For 6 crystals of space group Fd-3m that contain zinc, the lattice parameter a and density listed here come from calculations with PBEsol, carried out in SIESTA 5.4.2. The mean atomic mass shown alongside follows from the formula alone and is not a calculated result.

| crystal | mean atomic mass (u) | a (Å) | density (g/cm³) |
|---|---|---|---|
| ZnAu | 131.18 | 6.28 | 14.072 |
| ZnCd | 88.89 | 6.55 | 8.423 |
| ZnAg | 86.62 | 6.27 | 9.355 |
| MgZn | 44.84 | 6.43 | 4.477 |
| Zn3O4 | 37.16 | 8.40 | 5.836 |
| LiZn | 36.16 | 5.97 | 4.524 |

The lattice parameter a spans a range from 5.97 Å for LiZn up to 8.40 Å for Zn3O4. Comparing the mean atomic mass with the lattice parameter a reveals no obvious pattern among these crystals.